Shown below are 16 crystals that contain antimony with their longitudinal speed of sound, density of states near the Fermi level and Debye temperature. All values were calculated with PBEsol using VASP.

```
crystal        structure  longitudinal speed of sound (km/s)  DOS within 0.2 eV of the Fermi level (states/eV per atom)  elastic Debye temperature (K)
MnPdSb      half-Heusler                               4.237                                                       0.27                         225.17
Zn2CdSb2           P-3m1                               3.407                                                       0.26                         192.31
InB2SbP2            P3m1                               5.551                                                       0.18                         388.10
In5Sb3As2            R3m                               3.643                                                       0.05                         203.02
PtSb           rock salt                               3.811                                                       0.47                         199.79
MnCoSb      half-Heusler                               5.151                                                       0.53                         360.17
MnPtSb      half-Heusler                               4.039                                                       0.26                         217.17
Sr2NiCuSb2         P-6m2                               4.108                                                       0.55                         262.00
CuPtSb2            P-3m1                               3.833                                                       0.35                         222.22
AlIn2SbP2          P-3m1                               4.449                                                       0.37                         271.68
TaSb2               C2/m                               4.550                                                       0.13                         320.76
AlIn2Sb2As          P3m1                               3.965                                                       0.05                         227.37
YMg2SbC           P4/mmm                               5.988                                                       0.12                         456.13
NbCoSb      half-Heusler                               5.450                                                       1.53                         354.71
In4Sb3N            P-4m2                               3.509                                                       0.22                         177.31
YSb            NiAs type                               4.362                                                       0.21                         266.54
```

There is no obvious connection here between the longitudinal speed of sound and the density of states near the Fermi level. A similar longitudinal speed of sound does not guarantee a similar density of states near the Fermi level. InB2SbP2 (5.551 km/s) and NbCoSb (5.450 km/s) are close in longitudinal speed of sound, yet their density of states near the Fermi level is 0.18 states/eV per atom and 1.53 states/eV per atom.